### Calculated volume per atom, maximum atomic spin moment and formation energy for crystals that contain manganese

We calculated the volume per atom, maximum atomic spin moment and formation energy of 10 crystals that contain manganese with PBE. The runs were done in VASP 6.6.1. The table below collects the results. The calculations do not produce the mean atomic mass. We obtain it from the formula of each crystal.

<table>
<tr><th>crystal</th><th>volume per atom (Å³)</th><th>max. spin moment of an atom (μB)</th><th>formation energy (eV/atom)</th><th>mean atomic mass (u)</th></tr>
<tr><td>MnFe4CoO8 (F-43m)</td><td>9.8</td><td>4.07</td><td>−1.19</td><td>33.2</td></tr>
<tr><td>MnCoPI (P3m1)</td><td>19.3</td><td>3.72</td><td>−0.06</td><td>67.9</td></tr>
<tr><td>MnCoGe (Pnma)</td><td>13.0</td><td>3.18</td><td>−0.18</td><td>62.2</td></tr>
<tr><td>MnAl3BC2 (P6_3/mmc)</td><td>11.4</td><td>2.63</td><td>0.36</td><td>24.4</td></tr>
<tr><td>Lu9MnW4 (P6_3/mmc)</td><td>23.3</td><td>2.62</td><td>0.20</td><td>168.9</td></tr>
<tr><td>V3Mn2Ga6 (Pmmn)</td><td>14.4</td><td>2.45</td><td>−0.13</td><td>61.9</td></tr>
<tr><td>Mn2Ru3Si3 (Pbam)</td><td>12.8</td><td>2.26</td><td>−0.35</td><td>62.2</td></tr>
<tr><td>MnRu3 (Pmmm)</td><td>13.4</td><td>2.02</td><td>0.09</td><td>89.5</td></tr>
<tr><td>Mn4CoGeC2 (Fmm2)</td><td>9.7</td><td>1.55</td><td>0.12</td><td>46.9</td></tr>
<tr><td>Zr2Nb2Mn3Cr5 (P6_3/mmc)</td><td>14.3</td><td>1.19</td><td>−0.07</td><td>66.1</td></tr>
</table>

A higher mean atomic mass usually goes with a larger volume per atom in this set. Compare MnRu3 with V3Mn2Ga6. The mean atomic mass is higher for MnRu3 (89.5 u against 61.9 u). The volume per atom is smaller for MnRu3 (13.4 Å³ against 14.4 Å³). Among these crystals, the volume per atom is largest for Lu9MnW4 (23.3 Å³). It is smallest for Mn4CoGeC2 (9.7 Å³).

Calculations of this kind do not establish that each crystal can be made. Some of these crystals exist only on paper.